We calculated the lattice parameter a and Young's modulus of 15 crystals of the Cu3Au type with PET-OMat-S, using UPET, and collect the values below.

| crystal | a (Å) | Young's modulus (GPa) |
|---|---|---|
| MnCo3 | 3.4573 | 303.09 |
| Co3Ni | 3.5114 | 243.49 |
| Mn3Ni | 3.5610 | 228.60 |
| Fe3Si | 3.5732 | 185.57 |
| Mn3Si | 3.5997 | 168.64 |
| Co3Pd | 3.6462 | 224.73 |
| MnAl3 | 3.8682 | 152.45 |
| CoPt3 | 3.8824 | 214.75 |
| PdPt3 | 3.9571 | 117.77 |
| Pt3Pb | 4.1279 | 112.15 |
| LaPd3 | 4.2300 | 118.57 |
| Li3Sc | 4.3983 | 18.98 |
| CaSn3 | 4.7735 | 35.74 |
| LaBi3 | 5.0214 | 58.48 |
| La3In | 5.0735 | 41.37 |

The table shows a tendency for the lattice parameter a to drop as the Young's modulus rises. An exception appears between Co3Pd (Young's modulus 224.73 GPa, lattice parameter a 3.6462 Å) and Fe3Si (Young's modulus 185.57 GPa, lattice parameter a 3.5732 Å). The Young's modulus is higher for Co3Pd, but its lattice parameter a is larger.